### Data set: density, band gap, shear modulus and mean nearest-neighbour distance of crystals that contain antimony

This table lists the density, band gap, shear modulus and mean nearest-neighbour distance of 16 crystals that contain antimony. We calculate all values with PBE in VASP.

| crystal | density (g/cm³) | band gap (eV) | shear modulus (GPa) | mean nearest-neighbour distance (Å) |
|---|---|---|---|---|
| AlGa3SbP3 (Amm2) | 4.1 | 0.000 | 41.52 | 2.422 |
| LiMgSb (half-Heusler) | 3.9 | 0.000 | 17.42 | 2.763 |
| AlGaIn2Sb4 (Pmm2) | 5.1 | 0.000 | 22.82 | 2.753 |
| In3Sb2P (I-4m2) | 5.2 | 0.000 | 21.75 | 2.747 |
| Al2GaSbAs2 (P3m1) | 4.2 | 0.000 | 33.65 | 2.519 |
| In6SbAs2P3 (P31m) | 5.0 | 0.000 | 25.38 | 2.628 |
| TiNiSb (half-Heusler) | 7.2 | 0.000 | 57.46 | 2.577 |
| Al3Ga3Sb3As2P (P31m) | 4.4 | 0.169 | 34.28 | 2.502 |
| InAlSb2 (R3m) | 4.8 | 0.184 | 23.49 | 2.740 |
| Al3GaSb3P (Amm2) | 4.1 | 0.196 | 32.35 | 2.545 |
| Li2AgSb (Cmcm) | 4.9 | 0.205 | 19.05 | 2.786 |
| Al4Sb3As (P3m1) | 4.0 | 0.224 | 29.68 | 2.615 |
| Al2GaInSb4 (I-42m) | 4.8 | 0.367 | 26.30 | 2.713 |
| Al3GaSb2P2 (P-4m2) | 3.8 | 0.787 | 36.07 | 2.512 |
| NaMgSb (P4/nmm) | 3.4 | 1.036 | 15.64 | 3.010 |
| Cs3KAg2Sb2 (Pm) | 4.4 | 1.077 | 5.47 | 3.290 |

A larger mean nearest-neighbour distance generally goes with a lower shear modulus in this table. TiNiSb and Al3Ga3Sb3As2P run against this tendency: TiNiSb has the larger mean nearest-neighbour distance (2.577 Å against 2.502 Å), yet its shear modulus is higher (57.46 GPa against 34.28 GPa). At 57.46 GPa, the shear modulus of TiNiSb is the highest in the table. Cs3KAg2Sb2 sits at the other end with 5.47 GPa.

These calculations do not show whether all of these crystals can be made, and some exist only on paper.